The table below lists the c-axis phonon-limited resistivity at 300 K and c-axis product of resistivity and mean free path of 19 crystals of space group R-3m that contain nitrogen, all calculated with PBEsol in the unnamed code.

| crystal | c-axis phonon-limited resistivity at 300 K (μΩ cm) | c-axis product of resistivity and mean free path (×10⁻¹⁶ Ω m²) |
|---|---|---|
| Nb2AlN | 200 | 33.259 |
| Al2PN | 34 | 19.498 |
| Ti3N2 | 41 | 18.779 |
| Hf3N2 | 25 | 16.862 |
| Zr2AlN | 28 | 16.010 |
| Hf2AlN | 23 | 15.563 |
| LaHfN2 | 21 | 15.483 |
| Ti2AlN | 21 | 14.291 |
| LaZrN2 | 17 | 12.824 |
| YZrN2 | 11 | 10.990 |
| YHfN2 | 10 | 10.711 |
| LuZrN2 | 12 | 10.694 |
| Hf2CN | 10 | 10.501 |
| Zr2CN | 12 | 10.393 |
| ScZrN2 | 12 | 10.300 |
| ScHfN2 | 10 | 10.108 |
| ScTiN2 | 12 | 9.333 |
| ZrHfN2 | 14 | 8.097 |
| HfTiN2 | 18 | 7.838 |

Crystals with a larger c-axis product of resistivity and mean free path tend to have a higher c-axis phonon-limited resistivity at 300 K as well. An example of an exception is provided by YHfN2 and HfTiN2. The c-axis product of resistivity and mean free path is larger for YHfN2 (10.711 ×10⁻¹⁶ Ω m²) than for HfTiN2 (7.838 ×10⁻¹⁶ Ω m²), but the c-axis phonon-limited resistivity at 300 K is lower for YHfN2, at 10 μΩ cm against 18 μΩ cm. The 5 crystals that contain aluminium have a mean c-axis product of resistivity and mean free path of 19.724 ×10⁻¹⁶ Ω m², compared with 11.637 ×10⁻¹⁶ Ω m² for the rest. A consistent rise in c-axis product of resistivity and mean free path appears down the group in the series ScHfN2 10.108 ×10⁻¹⁶ Ω m², YHfN2 10.711 ×10⁻¹⁶ Ω m², LaHfN2 15.483 ×10⁻¹⁶ Ω m².